**Point defects in crystals that contain gold compared by distance to the site's neighbours and change in volume per atom**

What this table holds is the distance to the site's neighbours and change in volume per atom of 8 point defects in crystals that contain gold. None of it is measured: every value comes from PBEsol calculations run in VASP.

```
crystal    crystal structure                      defect  mean distance to neighbours (Å)  change in volume (%)
Au2P3                   C2/m                    8.33% Te                            2.595                  4.94
CaAuAs              P6_3/mmc                      25% La                            3.250                  1.60
InAu3                   Pmmn                      25% Sn                            2.958                  0.65
Cu3AuSn4                Cmce                    6.25% In                            2.746                 -0.32
Ti3Au                  Pm-3n  Zn-doped, cell of 32 atoms                            2.812                 -0.32
Au                       fcc  Pt-doped, cell of 27 atoms                            2.868                 -0.49
Au5Sb                    R32  Sn-doped, cell of 24 atoms                            2.939                 -0.53
Zn3Ni3Au2              P-4m2                      25% Li                            2.624                 -2.13
```

In this table the distance to the site's neighbours and the change in volume per atom don't show any clear relation to each other. If you run down the column, CaAuAs with 25% La has the largest distance to the site's neighbours at 3.250 Å, and Au2P3 with 8.33% Te has the smallest at 2.595 Å.